We calculated the formation energy, lattice parameter a, elastic constant C44 and density for 12 crystals of space group Pm-3n and collected the results in the table below. The method was PBEsol, and the program was the unnamed code.

\begin{tabular}{lrrrr}
\hline
crystal & formation energy (eV/atom) & a (Å) & C44 (GPa) & density (g/cm³) \\
\hline
Ti3Cu & -0.083 & 4.927 & 49.7 & 5.8 \\
V3Si & -0.515 & 4.650 & 55.7 & 6.0 \\
V3Ni & -0.177 & 4.609 & 84.5 & 7.2 \\
Fe3As & -0.077 & 4.535 & 58.8 & 8.6 \\
Nb3Ni & -0.076 & 5.032 & 62.5 & 8.8 \\
Mn3As & -0.017 & 4.480 & 65.9 & 8.9 \\
Nb3Bi & -0.040 & 5.309 & 58.8 & 10.8 \\
Nb3Ir & -0.428 & 5.113 & 83.5 & 11.7 \\
Ta3Si & -0.305 & 5.072 & 66.7 & 14.5 \\
GaRe3 & 0.262 & 4.872 & 70.8 & 18.0 \\
Ta3Pt & -0.426 & 5.135 & 73.4 & 18.1 \\
Ta3Ir & -0.476 & 5.114 & 99.6 & 18.3 \\
\hline
\end{tabular}

When we sorted the crystals by elastic constant C44, the density mostly rose along with it: where the elastic constant C44 was higher, the density was usually higher too. Not all crystals followed this. Compared with Nb3Bi, V3Ni had a higher elastic constant C44, 84.5 GPa against 58.8 GPa, and still a lower density, 7.2 g/cm³ against 10.8 g/cm³. Of all the crystals, Ta3Ir had the highest elastic constant C44 (99.6 GPa), while Ti3Cu had the lowest (49.7 GPa). Mn3As and Ta3Si had nearly the same elastic constant C44 (65.9 GPa and 66.7 GPa), but their density differed clearly: 8.9 g/cm³ against 14.5 g/cm³. Averaged over the 3 crystals that contain tantalum, the elastic constant C44 was 79.9 GPa. Averaged over the others, it was 65.6 GPa.